## Calculated effective hole mass and volume per atom of crystals of space group R3m

Listed below are 9 crystals of space group R3m with their effective hole mass and volume per atom. All values were computed with r2SCAN+D4 using VASP 6.6.1.

```
crystal     hole mass (mₑ)  volume per atom (Å³)
Ga2SeS               0.411                 23.07
InSbSe3              0.545                 26.50
BiSbSe3              0.288                 28.27
Al2AsP               0.309                 21.43
B2SbP                0.241                 14.68
Al2Ga3As5            0.186                 22.56
Mg4CdSe2S3           0.668                 24.31
GaSe                 0.323                 24.77
Be4CdSe2S3           0.689                 17.36
```

BiSbSe3 shows the largest volume per atom of the set, 28.27 Å³, and B2SbP the smallest, 14.68 Å³. The effective hole mass and the volume per atom show no evident connection here. The 6 crystals that contain selenium have a mean volume per atom of 24.05 Å³, against 19.56 Å³ for the others.